### Calculated maximum gap near the Fermi level, distance to the site's neighbours and maximum atomic spin moment of point defects in crystals that contain vanadium

The table below lists the maximum gap near the Fermi level, distance to the site's neighbours and maximum atomic spin moment of 17 point defects in crystals that contain vanadium, all calculated with r2SCAN in the unnamed plane-wave code.

```
crystal,crystal structure,defect,max. gap near the Fermi level (eV),mean distance to neighbours (Å),max. spin moment of an atom (μB)
MgVO3,Cmcm,"Bi-doped, cell of 40 atoms",0.980,2.09,0.8
LuVO4,I4_1/amd,12.5% P,0.696,2.18,0.4
LiVMnO4,Cmcm,12.5% N,0.439,1.77,3.6
VS2O8,R3,"F-doped, cell of 33 atoms",0.868,1.67,1.4
V2O5,C2/c,"Mo-doped, cell of 42 atoms",1.481,1.78,0.4
Ba3V2O8,R-3m,12.5% P,1.306,2.26,0.4
Ta2VO6,P4_2/mnm,"S-doped, cell of 36 atoms",0.353,2.31,2.3
CaV2O6,C2/m,"Sn-doped, cell of 27 atoms",1.830,2.00,0.8
BiVO4,I4_1/amd,25% W,2.691,1.78,0.3
Mg2VO3,Immm,"S-doped, cell of 36 atoms",2.031,2.31,2.3
CaV2O5,Pmmn,"In-doped, cell of 32 atoms",0.773,1.96,0.8
Ca2VO3,C2/m,"Zr-doped, cell of 48 atoms",0.392,2.28,2.3
LaVO4,I4_1/amd,"Ti-doped, cell of 36 atoms",3.339,1.81,0.2
Sr3V2O8,R-3m,8.33% In,1.844,2.74,0.3
ScVO4,I4_1/a,10% Pb,2.641,2.03,0.1
Na3VO4,I-42m,"Mo-doped, +2.4% biaxial strain in the (001) plane, cell of 32 atoms",3.386,1.83,0.4
VCr2AlO6,R3,"Sn-doped, cell of 40 atoms",0.571,2.05,2.5
```

Crystals with a larger maximum gap near the Fermi level tend, on the whole, to have a smaller maximum atomic spin moment. This does not hold for every pair. Although the maximum gap near the Fermi level of S-doped Mg2VO3 (2.031 eV) is larger than that of LuVO4 with 12.5% P (0.696 eV), the maximum atomic spin moment of S-doped Mg2VO3 is larger: 2.3 μB against 0.4 μB. The largest maximum gap near the Fermi level in the table belongs to Mo-doped Na3VO4, at 3.386 eV, and the smallest to S-doped Ta2VO6, at 0.353 eV.